## Data for point defects in crystals that contain boron: calculated density of states near the Fermi level and substitution energy

Listed here are 11 point defects in crystals that contain boron with their density of states near the Fermi level and substitution energy. These are calculated values, obtained with PBE in SIESTA, not measurements.

```
crystal	crystal structure	defect	DOS within 0.4 eV of the Fermi level (states/eV per atom)	substitution energy (eV)
Ga2InBP4	P3m1	Sn-doped, cell of 32 atoms	0.093	0.6
LiB2C4	Cmmm	N-doped, cell of 28 atoms	0.100	-2.7
LaB4C2	Amm2	N-doped, cell of 28 atoms	0.163	-1.3
ScNbB4	Pmmm	C-doped, cell of 24 atoms	0.169	1.5
AlB4Sb5	R3m	Se-doped, cell of 30 atoms	0.175	1.2
LiGeB4	Pmmm	In-doped, cell of 24 atoms	0.246	1.4
TaB2	P6/mmm	Zr-doped, +0.75% biaxial strain in the (0001) plane, cell of 24 atoms	0.310	-1.2
MoB2	P6_3/mmc	S-doped, cell of 48 atoms	0.313	6.2
W2B	I4/mcm	Mo-doped, −2% biaxial strain in the (001) plane, cell of 24 atoms	0.547	-0.1
Mn2AlB2	Cmmm	Mo-doped, cell of 25 atoms	0.574	0.5
FeNiB	Amm2	Pt-doped, cell of 24 atoms	0.770	0.5
```

The density of states near the Fermi level ranges from 0.093 states/eV per atom for Sn-doped Ga2InBP4 to 0.770 states/eV per atom for Pt-doped FeNiB. In this table the substitution energy and the density of states near the Fermi level show no clear relation to each other.

Defect energies in this table are for neutral defects, with atoms exchanged with the pure elements.